Here are maximum atomic spin moment, gap between filled and empty levels and maximum shift of a host atom for 6 point defects in crystals that contain oxygen. Every value was calculated with r2SCAN, using VASP 6.6.1.

```
crystal,crystal structure,defect,max. spin moment of an atom (μB),gap between filled and empty levels (eV),max. shift of a host atom (Å)
BiVO4,I4_1/a,"V vacancy, cell of 23 atoms",0.2,0.000,0.7
MnO,R-3m,"Mn vacancy, cell of 27 atoms",4.5,0.000,0.2
Ba2CaWO6,I4/m,"Ba vacancy, cell of 29 atoms",0.5,0.259,0.3
AlGaIn2O6,Cm,"In vacancy (4-fold site), cell of 29 atoms",0.7,0.607,0.4
MnRh2O4,spinel,"Rh-on-Mn antisite, cell of 28 atoms",4.4,0.785,0.1
Zr3SiO8,P-43m,"Zr vacancy, cell of 47 atoms",0.7,0.950,0.3
```

The V vacancy in BiVO4 has the largest maximum shift of a host atom here (0.7 Å), and the Rh-on-Mn antisite in MnRh2O4 the smallest (0.1 Å). In general, a larger maximum atomic spin moment goes with a smaller maximum shift of a host atom in this table. An exception shows up with the In vacancy in AlGaIn2O6, whose maximum atomic spin moment of 0.7 μB is larger than that of the Ba vacancy in Ba2CaWO6 (0.5 μB). Its maximum shift of a host atom, 0.4 Å, is nonetheless larger than the 0.3 Å of the Ba vacancy in Ba2CaWO6.